The following table collects band gaps for 9 crystals of space group R-3m. These are calculated values, obtained with MS2 using GPAW. Before these calculations, the structures had been relaxed with another method, PBEsol. Unlike the other columns, the mean atomic mass does not come from the calculations but from the formula of each crystal.

\begin{tabular}{lrr}
\hline
crystal & mean atomic mass (u) & band gap (eV) \\
\hline
MgSiN2 & 20.1 & 4.89 \\
NaClF2 & 24.1 & 3.64 \\
NaBrF2 & 35.2 & 3.24 \\
NaIF2 & 47.0 & 3.01 \\
CuInS2 & 60.6 & 1.37 \\
Bi & 209.0 & 0.00 \\
CoNiSi2Ge2 & 53.2 & 0.00 \\
AlCo & 43.0 & 0.00 \\
In & 114.8 & 0.00 \\
\hline
\end{tabular}

A clear trend appears in NaClF2 3.64 eV, NaBrF2 3.24 eV, NaIF2 3.01 eV, where only one element changes down a group: the band gap decreases from each crystal to the next. If we compare the band gap with the mean atomic mass, we see a general tendency for a larger band gap to come with a lower mean atomic mass.

We should not read too much into this tendency. For CuInS2 the band gap is 1.37 eV and for AlCo it is 0.00 eV, so CuInS2 has the larger band gap. Its mean atomic mass, however, is higher, at 60.6 u against 43.0 u. The mean band gap is 3.30 eV for the 3 crystals that contain sodium, and 1.04 eV for those that do not.